Computed Drude plasma energy, electron mean free path at 300 K, basal-plane phonon-limited resistivity at 300 K and maximum zone-centre phonon frequency without LO shift of crystals of space group P3m1

The table below holds calculated values of Drude plasma energy, electron mean free path at 300 K, basal-plane phonon-limited resistivity at 300 K and maximum zone-centre phonon frequency without LO shift for 9 crystals of space group P3m1. All of them come from PBEsol runs in the unnamed plane-wave code.

```
crystal    Drude plasma energy (eV)  electron mean free path at 300 K (nm)  basal-plane phonon-limited resistivity at 300 K (μΩ cm)  max. phonon at Γ, no LO shift (cm⁻¹)
NbMoSiC                        3.66                                    1.6                                                     85.5                                   636
AlGa2AsN2                      3.42                                    4.6                                                     58.4                                   642
TiNbN                          2.39                                    9.4                                                     42.5                                   571
Ta3MoN2                        5.31                                    2.9                                                     35.4                                   565
Ta3VN2                         5.30                                    6.3                                                     18.2                                   597
AgRh2Ru                        5.83                                    3.9                                                     16.0                                   260
NiAuSnSb                       5.99                                   10.5                                                      9.9                                   216
In2Cu2Au                       6.84                                   15.5                                                      6.8                                   215
Al3NiCu                        5.66                                   30.4                                                      4.5                                   386
```

Crystals with a higher maximum zone-centre phonon frequency without LO shift mostly have a lower Drude plasma energy. NbMoSiC breaks the pattern relative to TiNbN. Its maximum zone-centre phonon frequency without LO shift is higher (636 cm⁻¹ against 571 cm⁻¹), and still its Drude plasma energy is higher (3.66 eV against 2.39 eV). The mean maximum zone-centre phonon frequency without LO shift is 594 cm⁻¹ for the 4 crystals that contain nitrogen and 343 cm⁻¹ for all others.

These results say nothing about whether every crystal here can actually be made. Some are known only from calculations.